Listed below are 12 films with (110) faces together with their mean nearest-neighbour distance and surface energy, as calculated with PET-OMat-S+D3(BJ) in UPET 0.3.1.

\begin{tabular}{lrrrr}
\hline
crystal & crystal structure & film & mean nearest-neighbour distance (Å) & surface energy (J/m²) \\
\hline
Sc2Si2O7(110) & C2/m & 10.2 Å & 1.72 & 1.095 \\
VCrO4(110) & Cmcm & 13.8 Å & 1.77 & 1.904 \\
CaB6(110) & Pm-3m & 8.8 Å & 1.85 & 3.180 \\
HfSi2C3(110) & Cmc2\_1 & 5.0 Å & 1.87 & 2.329 \\
BAs(110) & zinc blende & 10.1 Å & 2.04 & 1.895 \\
LuN(110) & rock salt & 10.1 Å & 2.22 & 2.891 \\
ZnGeP2(110) & I-42d & 5.8 Å & 2.31 & 1.049 \\
GaAlAs2(110) & I-42d & 6.0 Å & 2.45 & 0.917 \\
HgS(110) & zinc blende & 6.2 Å & 2.52 & 0.394 \\
HgSe(110) & zinc blende & 20.0 Å & 2.64 & 0.306 \\
GaSb(110) & zinc blende & 8.8 Å & 2.66 & 0.665 \\
CsTlICl(110) & P4mm & 10.3 Å & 3.19 & 0.145 \\
\hline
\end{tabular}

On the whole, the mean nearest-neighbour distance is smaller in crystals whose surface energy is higher, although not in every case. Compare LuN(110) with Sc2Si2O7(110). Although LuN(110) has the higher surface energy (2.891 J/m² versus 1.095 J/m²), its mean nearest-neighbour distance of 2.22 Å is larger than that of Sc2Si2O7(110), which is 1.72 Å.